# Computed values for films that contain aluminium: band gap, mean nearest-neighbour distance, surface energy and electron affinity

The table below lists the band gap, mean nearest-neighbour distance, surface energy and electron affinity of 11 films that contain aluminium, all calculated with PBEsol in VASP.

```
crystal,crystal structure,film,band gap (eV),mean nearest-neighbour distance (Å),surface energy (J/m²),electron affinity (eV)
Al2Ga3P5(11-20),R3m,3.9 Å,1.91,2.287,0.74,3.8
Al3In2As5(100),Imm2,4.1 Å,1.75,2.446,0.58,3.7
ZnAlPS(11-20),R3m,13.4 Å,1.69,2.301,0.75,4.1
Al2GaSbAs2(11-20),P3m1,4.1 Å,1.59,2.443,0.54,3.8
GaAlAs2(100),Pmn2_1,8.0 Å,0.98,2.436,0.74,4.2
AlIn2P2N(11-20),P3m1,7.7 Å,0.92,2.232,0.70,4.4
AlIn2As2P(010),Imm2,18.7 Å,0.90,2.482,0.57,4.1
Al5InAs3P3(010),Cm,17.9 Å,0.85,2.399,0.84,4.5
Al2SbAs(11-20),R3m,12.6 Å,0.62,2.505,0.63,4.4
GaAlSb2(11-20),R3m,13.0 Å,0.52,2.647,0.60,4.1
Al2Ga2InP5(100),I-4m2,5.9 Å,0.15,2.370,0.93,5.1
```

Crystals with a larger electron affinity tend to have a smaller band gap, though the rule is not without exceptions. Exceptions exist, and AlIn2P2N(11-20) and GaAlSb2(11-20) provide one. Although AlIn2P2N(11-20) has the larger electron affinity of the two, 4.4 eV against 4.1 eV, its band gap of 0.92 eV is larger than that of GaAlSb2(11-20), 0.52 eV. The largest electron affinity in the table belongs to Al2Ga2InP5(100) (5.1 eV), the smallest to Al3In2As5(100) (3.7 eV).